# Calculated minimum direct gaps across crystals that contain antimony

Using HSEsol in the unnamed code, we calculated the minimum direct gaps of 15 crystals that contain antimony, and the results are listed below. For the record, r2SCAN was used to relax the crystal structures before these values were calculated. The column for mean atomic mass is taken from the formula of each crystal, not from the calculations.

```
crystal             mean atomic mass (u)  minimum direct gap (eV)
Al2SbAs (Pmm2)                     62.66                    1.516
LaMnSbO (P4/nmm)                   82.90                    1.447
AlSb (zinc blende)                 74.37                    2.179
In4CdSb4S (R3m)                   109.08                    0.161
In5Sb2AsP2 (Cm)                    95.45                    0.326
Al3InSb2P2 (R3m)                   62.65                    1.100
Ga2BSbAs2 (P3m1)                   70.31                    1.441
Ga5Sb3As2 (Imm2)                   86.37                    0.535
Mg3Sb2 (P-3m1)                     63.29                    1.723
Li2BiSbO6 (P4/m)                   44.06                    1.898
Ga4SbAsP2 (R3m)                    67.19                    0.424
Ga2SbAs (Pmm2)                     84.03                    0.637
AlSb (wurtzite)                    74.37                    1.593
GaIn2Sb3 (I-4m2)                  110.77                    0.185
AlGa2In3Sb6 (C222)                103.45                    0.494
```

At the top end of the minimum direct gap range sits AlSb (zinc blende) with 2.179 eV, and at the bottom end sits In4CdSb4S with 0.161 eV. In most cases, the crystals with a higher mean atomic mass show a smaller minimum direct gap. Exceptions exist. For AlSb (zinc blende), the mean atomic mass is 74.37 u and the minimum direct gap 2.179 eV, for Al3InSb2P2 they are 62.65 u and 1.100 eV, so the mean atomic mass of AlSb (zinc blende) is higher while its minimum direct gap is larger. On average, the minimum direct gap is 0.453 eV for the 5 crystals that contain indium, and 1.339 eV for the others.